On the net spin moment per atom and Fermi velocity of crystals of two elements

The table below lists the net spin moment per atom and Fermi velocity of 11 crystals of two elements. All values were calculated with PBE using VASP.

```
crystal           net moment per atom (μB)  mean Fermi velocity (×10⁵ m/s)
CoO (NiAs type)                       0.00                           1.493
VTe2 (CdI2 type)                      0.30                           2.672
Ti3Ta (Fm-3m)                         0.31                           2.667
MnN (rock salt)                       1.44                           4.985
NdY (R-3m)                            1.96                           1.249
NiCu (WC type)                        0.09                           3.275
MnFe3 (P2/m)                          1.84                           2.648
CoAg3 (Pmm2)                          0.43                           2.515
MnZn3 (P-6m2)                         0.59                           4.103
CrSi (CsCl type)                      0.65                           3.223
Fe2Ni (P-3m1)                         1.97                           2.655
```

The largest net spin moment per atom in the table is found for Fe2Ni (1.97 μB), and the smallest net spin moment per atom for CoO (0.00 μB). When the entries are compared, no systematic connection is found between the net spin moment per atom and the Fermi velocity.